Gallium-doped crystals: change in volume per atom and distance to the site's neighbours

What follows is a table of 16 gallium-doped crystals, each given with its change in volume per atom and distance to the site's neighbours. None of these figures was measured: they come from calculations with PET-MAD-S 1.6, carried out in UPET.

| crystal | crystal structure | defect | change in volume (%) | mean distance to neighbours (Å) |
|---|---|---|---|---|
| InSnO4 | I-4m2 | Ga-doped, cell of 30 atoms | -1.7 | 1.9722 |
| VSiC2 | P3m1 | Ga-doped, cell of 32 atoms | 1.1 | 2.0012 |
| YSc5N6 | P2/m | Ga-doped, cell of 24 atoms | -0.8 | 2.2299 |
| Si3Ge | P-4m2 | Ga-doped, cell of 32 atoms | 0.2 | 2.3885 |
| ZnGeAsP | R3m | Ga-doped, cell of 28 atoms | 0.6 | 2.4070 |
| GeSn | zinc blende | Ga-doped, cell of 32 atoms | -1.8 | 2.4829 |
| ZnHgSe2 | P3m1 | Ga-doped, cell of 32 atoms | 0.4 | 2.4847 |
| Si3Sn | R3 | Ga-doped, cell of 24 atoms | -1.6 | 2.4908 |
| AlIn2As3 | I-4m2 | Ga-doped, cell of 30 atoms | 0.0 | 2.4955 |
| Ir2Si3 | P-3m1 | Ga-doped, cell of 30 atoms | 0.4 | 2.5521 |
| Al3Pt2 | P-3m1 | Ga-doped, cell of 45 atoms | 0.1 | 2.5951 |
| Al3Ru2 | I4/mmm | Ga-doped, cell of 45 atoms | 0.0 | 2.7765 |
| ZnAl2 | Immm | Ga-doped, cell of 27 atoms | 0.2 | 2.8290 |
| ThGeSe | I4/mmm | Ga-doped, cell of 30 atoms | 0.2 | 2.9910 |
| HfNbAlC | P-3m1 | Ga-doped, cell of 32 atoms | -0.1 | 3.0479 |
| Ge2SnTe2Se | Cm | Ga-doped, cell of 24 atoms | -1.4 | 3.0727 |

The distance to the site's neighbours does not appear to follow the change in volume per atom in any recognisable way here.